**Crystals of space group Pmc2_1 that contain germanium: volume per atom and lattice parameter c**

The following table gathers 9 crystals of space group Pmc2_1 that contain germanium, together with their volume per atom and lattice parameter c as calculated at the PET-MAD-S 1.6 level in UPET.

```
crystal,volume per atom (Å³),c (Å)
Si2GeC,14.84,5.77
Pd2SiGe,15.49,5.69
PdPtSiGe,15.62,5.69
PtIrGe2,16.05,5.60
NiPtGe2,14.85,5.57
NiPtSiGe,14.20,5.50
NiPdSiGe,14.04,5.46
Ni2SiGe,12.62,5.23
CoNiSiGe,12.34,5.21
```

The lattice parameter c is largest for Si2GeC, at 5.77 Å, and smallest for CoNiSiGe, at 5.21 Å. On the whole, the volume per atom rises along with the lattice parameter c: where the lattice parameter c is larger, the volume per atom is usually larger too. Not every pair follows the trend. Compare Si2GeC and PtIrGe2: the lattice parameter c is 5.77 Å for Si2GeC and 5.60 Å for PtIrGe2, while the volume per atom is 14.84 Å³ and 16.05 Å³, so here the volume per atom is smaller for the crystal whose lattice parameter c is larger.